These are my PBEsol results from GPAW for 10 silicon vacancies, listing the outward shift of the neighbours and defect formation energy of each.

```
crystal	crystal structure	defect	mean outward shift of neighbours (Å)	defect formation energy (eV)
Si4Ge3Sn	P3m1	Si vacancy (next to 1 Si and 3 Sn), cell of 31 atoms	-0.32	1.09
HfTi3Si8	Amm2	Si vacancy (next to 2 Hf, 4 Si and 2 Ti), cell of 35 atoms	-0.02	1.53
CoNi3Si8	Cmmm	Si vacancy (next to 2 Co, 2 Ni and 6 Si), cell of 23 atoms	-0.01	1.90
Si2PbC3	P3m1	Si vacancy (site 1 of 4), cell of 35 atoms	-0.79	2.37
SiGe5	I-4m2	Si vacancy, cell of 29 atoms	-0.38	2.52
Si15C	Amm2	Si vacancy (site 8 of 11), cell of 31 atoms	0.16	3.00
HfSiC2	P3m1	Si vacancy (site 2 of 3), cell of 35 atoms	0.40	6.55
SiC	Cmc2_1	Si vacancy (site 1 of 2), +2% biaxial strain in the (11-20) plane, cell of 31 atoms	0.31	6.59
SiSnC2	P3m1	Si vacancy, cell of 35 atoms	0.28	7.25
Si5GeN8	R-3m	Si vacancy (4-fold site), cell of 27 atoms	0.19	10.20
```

I see a tendency for a higher defect formation energy to come with a larger outward shift of the neighbours, with a few entries that don't follow it. I'd point to the Si vacancy in Si5GeN8 and the Si vacancy in HfSiC2 as one exception. The defect formation energy is 10.20 eV for the Si vacancy in Si5GeN8 and 6.55 eV for the Si vacancy in HfSiC2, while the outward shift of the neighbours is 0.19 Å for the Si vacancy in Si5GeN8 and 0.40 Å for the Si vacancy in HfSiC2, so the outward shift of the neighbours of the Si vacancy in Si5GeN8 is smaller despite its higher defect formation energy. Each defect is neutral, and its energy assumes atoms are exchanged with the pure elements.